# Results for point defects in crystals that contain oxygen: maximum shift of a host atom, outward shift of the neighbours and defect formation energy

Each of the 7 point defects in crystals that contain oxygen below was calculated with MACE-MPA-0 in MACE 0.3.16, and the table gives the resulting maximum shift of a host atom, outward shift of the neighbours and defect formation energy.

| crystal | crystal structure | defect | max. shift of a host atom (Å) | mean outward shift of neighbours (Å) | defect formation energy (eV) |
|---|---|---|---|---|---|
| SiGeO4 | Pc | Si-on-Ge antisite, cell of 24 atoms | 0.19 | -0.132 | -3.5 |
| ZnIn2GeO6 | R-3 | In-on-Zn antisite, cell of 40 atoms | 0.08 | 0.025 | -0.1 |
| Zr2HfTiO8 | Cmm2 | Ti-on-Zr antisite (site 1 of 2), cell of 24 atoms | 0.16 | -0.089 | 1.1 |
| MgCdSiSnO6 | R3 | Cd-on-Sn antisite, cell of 70 atoms | 0.23 | 0.143 | 3.6 |
| SrTi2PbO6 | Pmm2 | O vacancy (site 1 of 4), cell of 29 atoms | 0.18 | 0.103 | 5.2 |
| Ba3Sn2PbO9 | P-3m1 | Ba vacancy (site 2 of 2), cell of 29 atoms | 0.17 | 0.079 | 8.5 |
| MgZnAl4O8 | F-43m | Al vacancy, cell of 27 atoms | 0.25 | 0.202 | 12.0 |

As a tendency, the crystals with the larger outward shifts of the neighbours are also those with the higher defect formation energies, with some exceptions. The Cd-on-Sn antisite in MgCdSiSnO6 and the Ba vacancy in Ba3Sn2PbO9 go the other way. Although the outward shift of the neighbours of the Cd-on-Sn antisite in MgCdSiSnO6 is larger (0.143 Å versus 0.079 Å), its defect formation energy of 3.6 eV is lower than the 8.5 eV found for the Ba vacancy in Ba3Sn2PbO9.